This table covers 7 crystals that contain oxygen. For each crystal it gives the minimum optical phonon frequency, band gap and maximum zone-centre phonon frequency without LO shift. The values come from calculations with PBEsol in VASP 6.6.1.

```
crystal,min. optical phonon at Γ (cm⁻¹),band gap (eV),"max. phonon at Γ, no LO shift (cm⁻¹)"
NbGaPb2O6 (P4/mmm),-125.02,1.127,715.49
K2CdSe2O6 (R-3m),-47.11,3.791,797.84
HfTiPb2O6 (Pmm2),-45.88,2.278,725.20
VPbNO2 (P4/mmm),-484.35,0.000,534.50
Ag2Ge2O3 (R-3m),-119.09,0.603,642.11
LaScO3 (P2_1/m),104.12,3.819,601.28
ZrHfTi2O8 (Cmmm),-169.35,2.111,792.43
```

As a rule, a larger band gap goes with a higher minimum optical phonon frequency in this table. The tendency does not hold for ZrHfTi2O8 and Ag2Ge2O3. The band gap of ZrHfTi2O8 is 2.111 eV, that of Ag2Ge2O3 is 0.603 eV. The minimum optical phonon frequency of ZrHfTi2O8 is -169.35 cm⁻¹, that of Ag2Ge2O3 is -119.09 cm⁻¹, so it is lower for ZrHfTi2O8. The band gap ranges from 0.000 eV for VPbNO2 to 3.819 eV for LaScO3. The band gaps here come from PBEsol. Such band gaps are usually smaller than measured ones. Check the phonon table for negative frequencies. Each one stands for an imaginary frequency. Their presence means that this form of the structure is not stable.